The table lists work function and density of states near the Fermi level for 17 films that contain molybdenum, calculated with PBEsol in SIESTA 5.4.2. Before these runs, all structures were relaxed using r2SCAN.

```
crystal          crystal structure    film  work function (eV)  DOS within 0.2 eV of the Fermi level (states/eV per atom)
Ti3MoSi2C6(100)                 C2   9.7 Å                 3.8                                                       0.27
WMoN(100)                    I-4m2   4.2 Å                 4.0                                                       0.85
Ta4WMo5(110)                P4/mmm   4.5 Å                 4.4                                                       1.36
Ru2Mo(110)                    C2/m   5.2 Å                 4.4                                                       1.24
Mo2O3(11-20)                  R-3c   9.3 Å                 4.0                                                       0.27
Ti3MoN2(010)                  Imm2   8.3 Å                 3.1                                                       0.87
NiRuMo(001)                   C2/m   6.0 Å                 4.7                                                       1.19
VMoN2(11-20)                 P-6m2   8.4 Å                 4.1                                                       0.45
Pd8Mo(110)                  I4/mmm  11.6 Å                 4.9                                                       0.95
WMo(100)                      C2/m  13.3 Å                 4.4                                                       0.69
TaW3Mo(010)                   Fmm2   6.7 Å                 4.5                                                       0.88
TiTa4Mo5(110)               P4/mmm   9.0 Å                 4.4                                                       0.93
Nb2Mo3(110)                 I4/mmm   4.5 Å                 4.1                                                       1.25
Ni2MoSi3(11-20)                R3m   3.7 Å                 4.5                                                       0.63
Co2MoB4(001)                  Immm   6.2 Å                 4.9                                                       0.66
TaMo2(100)                    Fmmm   7.9 Å                 3.4                                                       1.07
TiMoN2(10-10)                P-3m1   7.4 Å                 4.1                                                       0.56
```

In this set, the work function does not follow the density of states near the Fermi level in any clear way. With almost equal density of states near the Fermi level, 0.87 states/eV per atom for Ti3MoN2(010) and 0.88 states/eV per atom for TaW3Mo(010), the two still differ clearly in work function, at 3.1 eV and 4.5 eV.